Below are density and minimum direct gap of 9 crystals of three elements, calculated with revTPSS using VASP.

```
crystal                    density (g/cm³)  minimum direct gap (eV)
WMoO6 (P4mm)                           5.4                     0.18
InBN2 (P-4m2)                          6.3                     0.57
YNiSb (half-Heusler)                   7.2                     1.24
HfWO5 (I4mm)                           5.4                     1.59
ZrPtSi (half-Heusler)                  9.3                     1.82
SrSnO3 (cubic perovskite)              6.1                     2.12
NbAlO4 (P-4m2)                         5.2                     2.30
HfSnO4 (Cmmm)                          8.0                     2.41
Cs3SbBr6 (Fm-3m)                       3.5                     3.03
```

The minimum direct gap ranges from 0.18 eV for WMoO6 to 3.03 eV for Cs3SbBr6. I see no consistent link between the density and the minimum direct gap in these data.